## Sheets that contain iodine: band gap and ionisation energy

Here, 6 sheets that contain iodine are listed with their band gap and ionisation energy. Each value was computed with PBE+D3(BJ) in ABINIT 10.8.3.

```
crystal           form  band gap (eV)  ionisation energy (eV)
MgI2          4 layers           3.58                    6.32
CdI2O6    single layer           3.36                    6.39
PbI2          2 layers           2.46                    6.24
CdI2          2 layers           2.35                    6.25
BiSbS2I2  single layer           1.75                    6.19
InAgI4        3 layers           0.53                    5.53
```

- MgI2 has a band gap of 3.58 eV. This is the largest band gap in the table. InAgI4 has the smallest band gap, at 0.53 eV.
- When the band gap is larger, the ionisation energy is usually higher too.
- One exception can be seen when MgI2 is compared with CdI2O6. MgI2 has the larger band gap, 3.58 eV against 3.36 eV. But its ionisation energy is lower, 6.32 eV against 6.39 eV.